# Computed minimum optical phonon frequency, formation energy, maximum zone-centre phonon frequency without LO shift and volume per atom of crystals of space group P-6m2

The following data cover 7 crystals of space group P-6m2. For each, the table gives the minimum optical phonon frequency, formation energy, maximum zone-centre phonon frequency without LO shift and volume per atom, calculated with PBE in VASP.

| crystal | min. optical phonon at Γ (cm⁻¹) | formation energy (eV/atom) | max. phonon at Γ, no LO shift (cm⁻¹) | volume per atom (Å³) |
|---|---|---|---|---|
| Ti2NCl | 201 | -1.03 | 443 | 12.5 |
| La2BeP2Te | 33 | -1.00 | 890 | 32.2 |
| Cd2AsF | -34 | -0.82 | 231 | 23.7 |
| Al2CuAg | 67 | -0.08 | 275 | 15.4 |
| CuSi3 | -94 | 0.37 | 233 | 13.8 |
| AlSi3 | -42 | 0.38 | 289 | 14.9 |
| InB3N4 | -545 | 0.60 | 1258 | 11.3 |

Broadly, the formation energy moves against the minimum optical phonon frequency: a higher minimum optical phonon frequency mostly goes with a lower formation energy. One exception is Al2CuAg. Its minimum optical phonon frequency is higher than that of La2BeP2Te (67 cm⁻¹ against 33 cm⁻¹), yet its formation energy is higher (-0.08 eV/atom against -1.00 eV/atom). The formation energy ranges from -1.03 eV/atom for Ti2NCl to 0.60 eV/atom for InB3N4. Where the table below lists a negative phonon frequency, read it as an imaginary frequency. The structure in that row is therefore not stable in this form.